**Crystals with the cubic perovskite structure: degree of spin polarisation near the Fermi level and lattice parameter a**

The following table holds calculated degree of spin polarisation near the Fermi level and lattice parameter a for 11 crystals with the cubic perovskite structure. We run all calculations with PBEsol in VASP.

\begin{tabular}{lrr}
\hline
crystal & degree of spin polarisation (\%) & a (Å) \\
\hline
CeGaO3 & 100.0 & 3.8448 \\
CrPbO3 & 99.0 & 3.8281 \\
NdCrO3 & 98.8 & 3.7893 \\
SmAuO3 & 92.2 & 4.0560 \\
SmAgO3 & 91.3 & 3.9943 \\
NdNiO3 & 89.1 & 3.7317 \\
SmCuO3 & 85.4 & 3.7697 \\
SmVO3 & 82.0 & 3.7995 \\
CeVO3 & 71.7 & 3.8114 \\
GaCoO3 & 63.1 & 3.6437 \\
NdCoO3 & 34.4 & 3.7302 \\
\hline
\end{tabular}

For degree of spin polarisation near the Fermi level, the values run between 34.4 % for NdCoO3 and 100.0 % for CeGaO3. As a rule, where the degree of spin polarisation near the Fermi level is higher, the lattice parameter a is larger too. Compare NdNiO3 with CeVO3: NdNiO3 has the higher degree of spin polarisation near the Fermi level, 89.1 % against 71.7 %, while its lattice parameter a of 3.7317 Å is smaller than the 3.8114 Å of CeVO3. A further case is CeGaO3, which has a higher degree of spin polarisation near the Fermi level than SmAuO3 (100.0 % and 92.2 %) but a lattice parameter a that is smaller than the one for SmAuO3 (3.8448 Å versus 4.0560 Å). Going down a group in the series SmCuO3 85.4 %, SmAgO3 91.3 %, SmAuO3 92.2 %, the degree of spin polarisation near the Fermi level increases at every step.